The table lists degree of spin polarisation near the Fermi level and Fermi velocity for 15 crystals of space group R-3m, calculated with PBE in FLEUR MaX-R8.1. Structure relaxation precedes these calculations and uses PBEsol. Unlike the other values, the mean atomic mass follows directly from the formula.

```
crystal  degree of spin polarisation (%)  mean atomic mass (u)  mean Fermi velocity (×10⁵ m/s)
NaVS2                               99.9                 34.51                             0.8
Fe2CoNi                             39.2                 57.33                             2.4
FeNi3                               64.8                 57.98                             2.8
CoCu3                               47.1                 62.39                             4.5
Co3Ru                               34.8                 69.47                             3.0
CoCu2Ag                             53.1                 73.47                             4.3
Co2RhRu                             16.1                 80.46                             3.5
InCo                                56.9                 86.88                             3.4
FeNi2Au                             63.6                 92.55                             3.7
Ni2PdPt                             72.3                104.72                             3.0
KNdTe2                              99.8                109.63                             0.9
RbNdTe2                             99.8                121.23                             0.8
CoIr                                 7.3                125.58                             4.1
CoAu                                76.5                127.95                             3.2
CsNdTe2                            100.0                133.09                             0.3
```

Of all entries, CoIr shows the lowest degree of spin polarisation near the Fermi level, 7.3 %, and CsNdTe2 the highest degree of spin polarisation near the Fermi level, 100.0 %. Crystals with a higher degree of spin polarisation near the Fermi level tend to have a lower Fermi velocity. Exceptions exist, among them FeNi2Au and Co3Ru. The degree of spin polarisation near the Fermi level of FeNi2Au is higher (63.6 % versus 34.8 %), while its Fermi velocity is higher (3.7 ×10⁵ m/s versus 3.0 ×10⁵ m/s). Another case: CoAu shows a higher degree of spin polarisation near the Fermi level than Fe2CoNi does (76.5 % and 39.2 %), and still its Fermi velocity, at 3.2 ×10⁵ m/s, is higher than the 2.4 ×10⁵ m/s of Fe2CoNi. Splitting the table gives a mean degree of spin polarisation near the Fermi level of 99.9 % for the 3 crystals that contain neodymium and 52.6 % for the rest.